# A table of volume per atom and density for crystals of space group P4/mmm

I calculated the volume per atom and density of 11 crystals of space group P4/mmm with PBE, using the unnamed plane-wave code, and the values are collected below. I list the mean atomic mass for reference. It comes from the formula, not from the calculations.

```
crystal   volume per atom (Å³)  density (g/cm³)  mean atomic mass (u)
GdIrF                    19.49             10.5                122.82
MgHf2O                   20.26              8.1                 99.32
PdGe3                    18.54              7.3                 81.08
BiAsSe                   32.27              6.2                120.96
Ga3As4Se                 20.64              5.9                 73.48
LaH                      21.47              5.4                 69.96
SrAlMo4                  25.84              5.3                 83.07
Be2NiH                    8.17              3.9                 19.43
SrO                      31.07              2.8                 51.81
Zn2BeS2O                 24.42              2.5                 36.65
Na3Zn2N                  30.93              1.9                 35.62
```

Of all entries, GdIrF shows the highest density, at 10.5 g/cm³, while the lowest density belongs to Na3Zn2N, at 1.9 g/cm³. In general, where the mean atomic mass is higher, the density tends to be higher too. One exception is SrAlMo4: its mean atomic mass is higher than that of Ga3As4Se (83.07 u against 73.48 u), yet its density is lower (5.3 g/cm³ against 5.9 g/cm³). SrAlMo4 is less dense than Ga3As4Se even though its atoms are heavier. The reason is that they take up more room, with a volume per atom of 25.84 Å³ against 20.64 Å³.